### Crystals of four elements: band gap and effective electron mass

Here we look at 14 crystals of four elements. The table shows their band gap and effective electron mass. We calculated these values with PBE, using GPAW 26.7.0 with local orbitals. The structures used here were not relaxed with the same method. They were relaxed beforehand with PBEsol. The mean atomic mass is not a calculated result. It follows directly from the chemical formula.

| crystal | structure | band gap (eV) | mean atomic mass (u) | electron mass (mₑ) |
|---|---|---|---|---|
| In4I2BrCl | Cm | 0.997 | 103.55 | 0.19 |
| MgZnHg2Se4 | C2 | 0.337 | 100.84 | 0.05 |
| ZnBeCdTe3 | Cc | 1.643 | 94.93 | 0.12 |
| Zn3Be2CdTe6 | P1 | 1.763 | 91.01 | 0.13 |
| Ga2In2SbP3 | Fmm2 | 0.411 | 72.97 | 0.05 |
| TaCu3SeS3 | R3m | 1.800 | 68.34 | 1.13 |
| Fe4Sb3AsS4 | P1 | 0.571 | 65.99 | 1.01 |
| MgAg2SnS4 | I-4 | 0.750 | 60.87 | 0.15 |
| Mg3Zn2CdS6 | P3m1 | 1.993 | 42.37 | 0.20 |
| CaZnCd2F8 | Immm | 3.467 | 40.19 | 0.49 |
| Hf2TiSi3O12 | P2 | 4.238 | 37.84 | 2.41 |
| TiSnSe4O12 | P-1 | 2.571 | 37.47 | 2.45 |
| AlGaBP3 | P3m1 | 0.957 | 33.41 | 0.40 |
| CaZnC2O6 | R-3 | 4.050 | 22.55 | 0.98 |

There is a tendency in the table. Crystals with a larger band gap generally show a larger effective electron mass. It holds for most crystals, but not necessarily for all. Not every crystal follows this trend. Compare Zn3Be2CdTe6 with Fe4Sb3AsS4. Zn3Be2CdTe6 has the larger band gap of the two, 1.763 eV against 0.571 eV. Yet its effective electron mass is smaller, 0.13 mₑ against 1.01 mₑ. Now split the table into two groups. 3 crystals contain oxygen. Their mean effective electron mass is 1.95 mₑ. The remaining crystals have a mean effective electron mass of 0.36 mₑ. Keep in mind that PBE tends to give band gaps that are too small. Measured band gaps are usually larger.